Crystals of four elements: density, mean nearest-neighbour distance and formation energy

Below are density, mean nearest-neighbour distance and formation energy of 10 crystals of four elements. All values were calculated with HSE06 using VASP 6.6.1.

| crystal | structure | density (g/cm³) | mean nearest-neighbour distance (Å) | formation energy (eV/atom) |
|---|---|---|---|---|
| CdAg2SnTe4 | I-42m | 5.830 | 2.7943 | -0.32 |
| MgAg2SnTe4 | Aem2 | 5.345 | 2.7742 | -0.43 |
| GaAgHg2Te4 | I-42m | 6.835 | 2.7144 | -0.34 |
| Li2Ga2TeSe3 | C2 | 4.318 | 2.4759 | -0.97 |
| Al2Ga4As3P3 | P3m1 | 4.167 | 2.3958 | -0.53 |
| ScInAu2S4 | P222_1 | 5.716 | 2.3678 | -0.75 |
| Zn2GaAgS4 | Aem2 | 4.349 | 2.3239 | -0.75 |
| Ba2HfTiO6 | P4/mmm | 7.339 | 2.1674 | -3.40 |
| Al3Ga5P4N4 | P1 | 4.180 | 2.0392 | -0.54 |
| V2GaInO8 | P2 | 5.564 | 1.8067 | -2.10 |

CdAg2SnTe4 has the highest formation energy in the table, -0.32 eV/atom, and Ba2HfTiO6 the lowest, -3.40 eV/atom. Where the formation energy is higher, the mean nearest-neighbour distance is usually larger too. The trend breaks for Al3Ga5P4N4 and Li2Ga2TeSe3. Although the formation energy of Al3Ga5P4N4 is higher, at -0.54 eV/atom against -0.97 eV/atom, its mean nearest-neighbour distance of 2.0392 Å is smaller than the 2.4759 Å of Li2Ga2TeSe3. The 4 crystals that contain silver have a mean formation energy of -0.46 eV/atom, the others one of -1.38 eV/atom.